**Crystals of space group Amm2 compared by volume per atom and density**

The rows hold 13 crystals of space group Amm2. Their volume per atom and density are calculated values, obtained with SevenNet-0 in SevenNet. The mean atomic masses need no calculation. The formulas fix them.

```
crystal     mean atomic mass (u)  volume per atom (Å³)  density (g/cm³)
Hf3MoN2                    109.9                  14.7            12.42
YVCoAu                      98.9                  19.1             8.59
CsPbF3                      79.4                  23.1             5.71
YVCoAg                      76.7                  18.9             6.73
YVCoCu                      65.6                  17.2             6.34
ScSn2BiO6                   58.7                  15.8             6.18
TiTaSi4                     56.9                  14.8             6.37
Na2CuAuO4                   46.3                  14.9             5.15
BaCaZr2O6                   45.6                  15.1             5.03
V7WCN5                      44.5                  10.0             7.36
LiYZr2O6                    37.4                  14.5             4.30
ZrTiAl4O10                  25.4                  11.0             3.84
Be3CdO4                     25.4                   9.6             4.40
```

No crystal in the table exceeds CsPbF3 in volume per atom, at 23.1 Å³. None falls below Be3CdO4, at 9.6 Å³. Volume per atom and mean atomic mass go together, as a rule. A larger volume per atom mostly comes with a higher mean atomic mass. YVCoCu and Hf3MoN2 go against this. YVCoCu has the larger volume per atom (17.2 Å³ against 14.7 Å³) but the lower mean atomic mass (65.6 u against 109.9 u). BaCaZr2O6 and TiTaSi4 are another exception. BaCaZr2O6 has the larger volume per atom, 15.1 Å³ against 14.8 Å³. Yet its mean atomic mass is lower, 45.6 u against 56.9 u. The mean volume per atom is 18.4 Å³ for the 3 crystals that contain cobalt, and 14.3 Å³ for the rest.